**Calculated density of states near the Fermi level and Fermi velocity of crystals that contain rhodium**

Using SIESTA at the PBE level, I obtained the density of states near the Fermi level and Fermi velocity for 10 crystals that contain rhodium, as tabulated below. For the crystal structures, I relied on a prior relaxation performed with PBEsol.

```
crystal             DOS within 0.2 eV of the Fermi level (states/eV per atom)  mean Fermi velocity (×10⁵ m/s)
Al2RhOs (Heusler)                                                       0.307                             8.2
YRh (CsCl type)                                                         0.520                             4.9
TaRh3 (Cu3Au type)                                                      0.525                             5.4
LiTiRh2 (Heusler)                                                       0.544                             4.9
AgPtRhBi (F-43m)                                                        0.784                             3.6
Fe2CoRh (Heusler)                                                       0.846                             3.0
LiPtRhBi (F-43m)                                                        0.897                             2.9
AlCo2Rh (Immm)                                                          0.965                             2.5
Rh2IrSn (I4/mmm)                                                        1.185                             2.2
RhRu (Cmmm)                                                             1.703                             4.0
```

Crystals with a higher Fermi velocity tend to have a lower density of states near the Fermi level. An exception: RhRu has a higher Fermi velocity than LiPtRhBi (4.0 ×10⁵ m/s against 2.9 ×10⁵ m/s), yet its density of states near the Fermi level of 1.703 states/eV per atom is higher than the 0.897 states/eV per atom of LiPtRhBi. Al2RhOs shows the highest Fermi velocity in the table, 8.2 ×10⁵ m/s, while Rh2IrSn shows the lowest, 2.2 ×10⁵ m/s.